Calculated formation energy, minimum direct gap and effective electron mass of crystals that contain cadmium

Each row of the table corresponds to one of 8 crystals that contain cadmium and gives its formation energy, minimum direct gap and effective electron mass. The values were calculated with PBE using VASP.

| crystal | formation energy (eV/atom) | minimum direct gap (eV) | electron mass (mₑ) |
|---|---|---|---|
| Cd2SeSO8 (Pm) | -1.100 | 2.4 | 0.400 |
| Cd6Te4SeS (C222) | -0.496 | 0.5 | 0.053 |
| GaIn3Cd2O8 (R-3m) | -1.488 | 1.0 | 0.155 |
| MgCdSn2O4 (Pm) | -1.452 | 1.2 | 0.490 |
| Zn2Cd3TeSe4 (Cm) | -0.602 | 0.6 | 0.062 |
| HfCd4SnO8 (P2/m) | -1.696 | 0.9 | 0.174 |
| MgIn4CdS8 (F-43m) | -0.701 | 1.4 | 0.134 |
| RbCd2BO3F2 (R32) | -1.964 | 3.0 | 0.558 |

The formation energy ranges from -1.964 eV/atom for RbCd2BO3F2 up to -0.496 eV/atom for Cd6Te4SeS. The effective electron masses and formation energies in the table broadly move in opposite directions, so that a crystal with a larger effective electron mass usually has a lower formation energy. An example that runs the other way is Cd2SeSO8, whose effective electron mass of 0.400 mₑ is larger than the 0.155 mₑ of GaIn3Cd2O8, while its formation energy, -1.100 eV/atom, is higher than the -1.488 eV/atom found for GaIn3Cd2O8. The same kind of departure appears when MgCdSn2O4 is compared with HfCd4SnO8. The effective electron mass of MgCdSn2O4 is larger, at 0.490 mₑ versus 0.174 mₑ, while its formation energy is higher, at -1.452 eV/atom versus -1.696 eV/atom.